Table of Poisson's ratio, Young's modulus and mean nearest-neighbour distance: crystals of space group R-3m

Here we compare 9 crystals of space group R-3m by their Poisson's ratio, Young's modulus and mean nearest-neighbour distance. The values are not measured but calculated, with PBEsol in ABINIT 10.8.3.

| crystal | Poisson's ratio | Young's modulus (GPa) | mean nearest-neighbour distance (Å) |
|---|---|---|---|
| Cs2BrCl | 0.304 | 16.0 | 3.494 |
| CdPbSe2 | 0.325 | 65.5 | 2.886 |
| CaPbF4 | 0.343 | 75.3 | 2.384 |
| KAsS2 | 0.245 | 76.9 | 2.723 |
| Sc4C3 | 0.352 | 109.0 | 2.181 |
| ScGaN2 | 0.292 | 273.1 | 2.164 |
| ScInN2 | 0.263 | 278.1 | 2.261 |
| ScAlN2 | 0.215 | 398.5 | 2.109 |
| Lu2ZrB6 | 0.122 | 469.6 | 2.074 |

On the whole, the Young's modulus is lower where the Poisson's ratio is higher, though the tendency is not without exceptions. Compare Sc4C3 with Cs2BrCl. The Poisson's ratio of Sc4C3 is 0.352, that of Cs2BrCl 0.304, and yet the Young's modulus of Sc4C3 (109.0 GPa) is higher than that of Cs2BrCl (16.0 GPa). The Poisson's ratio ranges from 0.122 for Lu2ZrB6 to 0.352 for Sc4C3.